Calculations with LDA in SIESTA gave the lattice parameter a and minimum direct gap of 10 crystals of space group Imm2 that contain tellurium, which are listed in the table. Unlike the other columns, the mean atomic mass came directly from the formula of each crystal.

| crystal | mean atomic mass (u) | a (Å) | minimum direct gap (eV) |
|---|---|---|---|
| Zn5Te4Se | 92 | 4.2241 | 1.110 |
| Cd2PbTe2Se | 128 | 4.4808 | 1.095 |
| Mg2PbTe2Se | 98 | 4.4710 | 1.646 |
| Zn2PbTe2Se | 112 | 4.2669 | 1.161 |
| Hg2PbTe2Se | 157 | 4.5572 | 0.573 |
| W2TeS3 | 99 | 3.2214 | 0.823 |
| Mg3Te2Se | 68 | 4.4269 | 2.198 |
| ZnCd2Hg2Te5 | 133 | 4.5102 | 0.173 |
| MgCdHg3Te5 | 138 | 4.5692 | 0.174 |
| Mg3TeSeS | 52 | 4.2688 | 2.115 |

The lattice parameter a was largest for MgCdHg3Te5 and smallest for W2TeS3, with values of 4.5692 Å and 3.2214 Å. Where the mean atomic mass was higher, the lattice parameter a was mostly larger too. An example that did not follow was W2TeS3 against Mg3Te2Se. The mean atomic mass was 99 u for W2TeS3 and 68 u for Mg3Te2Se, yet the lattice parameter a of W2TeS3 (3.2214 Å) was smaller than that of Mg3Te2Se (4.4269 Å). Zn5Te4Se compared with Mg3TeSeS is an exception too. Although the mean atomic mass of Zn5Te4Se is higher (92 u against 52 u), its lattice parameter a is smaller: 4.2241 Å against 4.2688 Å. The 3 crystals that contain mercury had a mean lattice parameter a of 4.5455 Å, the others one of 4.1943 Å.